### Phosphorus-doped crystals that contain nitrogen compared by change in volume per atom, distance to the site's neighbours and gap between filled and empty levels

Below are change in volume per atom, distance to the site's neighbours and gap between filled and empty levels of 19 phosphorus-doped crystals that contain nitrogen, calculated with PBE using VASP.

```
crystal      crystal structure                     defect  change in volume (%)  mean distance to neighbours (Å)  gap between filled and empty levels (eV)
Ga2AsN                    P3m1  P-doped, cell of 32 atoms                 -1.01                           2.3123                                     0.000
AlGa4InN6                 P3m1  P-doped, cell of 48 atoms                  2.76                           2.2086                                     0.760
TaNO                    P2_1/c  P-doped, cell of 24 atoms                  2.84                           2.4475                                     0.285
Al2GaN3                   P3m1  P-doped, cell of 48 atoms                  2.87                           2.1840                                     1.681
InN                   wurtzite  P-doped, cell of 36 atoms                  2.90                           2.4609                                     0.000
In4AsN3                  P-43m  P-doped, cell of 32 atoms                  3.01                           2.5677                                     0.000
InAlN2                      Cm  P-doped, cell of 36 atoms                  3.31                           2.3566                                     0.636
YN                   rock salt  P-doped, cell of 32 atoms                  3.37                           2.6153                                     0.047
Ga2InN3                   P3m1  P-doped, cell of 36 atoms                  3.43                           2.2840                                     0.321
NiN2O6                    Pa-3  P-doped, cell of 36 atoms                  3.59                           1.4862                                     1.452
GaN                zinc blende  P-doped, cell of 32 atoms                  4.00                           2.2358                                     1.145
AlGa2N3                   P3m1  P-doped, cell of 36 atoms                  4.02                           2.2510                                     1.847
Ta3Al3N8                  R-3m  P-doped, cell of 28 atoms                  4.02                           2.3150                                     0.290
AlN                   wurtzite  P-doped, cell of 36 atoms                  4.14                           2.2115                                     3.049
GaAlN2                   P-4m2  P-doped, cell of 32 atoms                  4.29                           2.2257                                     1.764
Ga5InN6                     R3  P-doped, cell of 24 atoms                  5.07                           2.3060                                     0.971
BN                    wurtzite  P-doped, cell of 36 atoms                  5.08                           1.7927                                     4.234
Na2LiC3N3O3                 Cm  P-doped, cell of 36 atoms                  5.26                           1.6045                                     3.719
Al2Ga3InN6                  Cm  P-doped, cell of 24 atoms                  5.30                           2.2840                                     0.944
```

The change in volume per atom ranges from -1.01 % for P-doped Ga2AsN to 5.30 % for P-doped Al2Ga3InN6. Where the change in volume per atom is larger, the gap between filled and empty levels is mostly larger as well. An exception: P-doped Ta3Al3N8 has a larger change in volume per atom than P-doped Al2GaN3 (4.02 %, 2.87 %), and still its gap between filled and empty levels is smaller (0.290 eV, 1.681 eV). With almost equal change in volume per atom (5.26 % and 5.30 %), P-doped Na2LiC3N3O3 and P-doped Al2Ga3InN6 still differ clearly in gap between filled and empty levels (3.719 eV and 0.944 eV).